### The surface energy, density of states near the Fermi level and work function of films with (110) faces, as calculated

For 9 films with (110) faces, I calculated the surface energy, density of states near the Fermi level and work function with PBEsol in GPAW, and the results are in the table below.

| crystal | crystal structure | film | surface energy (J/m²) | DOS within 0.2 eV of the Fermi level (states/eV per atom) | work function (eV) |
|---|---|---|---|---|---|
| CoNiSi4(110) | I4_1/amd | 3.8 Å | 1.7 | 0.502 | 4.7 |
| Lu2MgGa(110) | Heusler | 10.0 Å | 1.1 | 0.628 | 3.9 |
| TiAl(110) | P4/mmm | 9.9 Å | 1.8 | 0.885 | 4.1 |
| Al2NiCu(110) | P4/mmm | 6.1 Å | 1.5 | 0.404 | 4.7 |
| ZrTiSi2(110) | Pmn2_1 | 9.7 Å | 2.1 | 0.556 | 4.2 |
| Au(110) | fcc | 7.2 Å | 1.2 | 0.325 | 5.0 |
| AlCu(110) | P4/mmm | 9.8 Å | 1.3 | 0.386 | 4.6 |
| RhPb(110) | CsCl type | 11.7 Å | 0.5 | 0.918 | 4.2 |
| Al2CuRu(110) | Cmme | 4.3 Å | 1.8 | 0.516 | 4.7 |

Broadly speaking, a crystal with a higher density of states near the Fermi level has a smaller work function, but the pattern is not strict. Against this, CoNiSi4(110) has a higher density of states near the Fermi level than AlCu(110) (0.502 states/eV per atom against 0.386 states/eV per atom), while its work function is larger: 4.7 eV against 4.6 eV. Of all the crystals here, RhPb(110) has the highest density of states near the Fermi level (0.918 states/eV per atom) and Au(110) the lowest (0.325 states/eV per atom).